Using VASP with LAK, we calculated the band gap and maximum atomic spin moment of 10 crystals that contain oxygen. The results are tabulated here. All structures had previously been relaxed at the r2SCAN level. No calculation enters the mean atomic mass, which is fixed by the formula.

```
crystal             band gap (eV)  max. spin moment of an atom (μB)  mean atomic mass (u)
TaFeO4 (P2/c)               1.767                               4.2                  50.1
LaFeBi2O6 (R3)              2.193                               4.1                  70.9
BiFeO3 (R3c)                2.171                               4.0                  62.6
FeO (rock salt)             0.000                               3.7                  35.9
Hf2NbMoO8 (C222)            0.848                               2.5                  56.2
Ti2NbMoO8 (C222)            0.000                               2.3                  34.4
CrWO6 (P4/mmm)              0.000                               1.3                  41.5
HfV3O8 (C222)               0.000                               1.2                  38.3
SrTiRu2O6 (P4/mmm)          0.000                               1.1                  43.4
VSnO4 (Cmmm)                0.803                               1.0                  38.9
```

The 4 crystals that contain iron have a mean band gap of 1.533 eV, the others 0.275 eV. Crystals with a higher mean atomic mass tend to have a larger band gap as well. Compared with VSnO4, SrTiRu2O6 has a higher mean atomic mass (43.4 u versus 38.9 u) and yet a smaller band gap (0.000 eV versus 0.803 eV).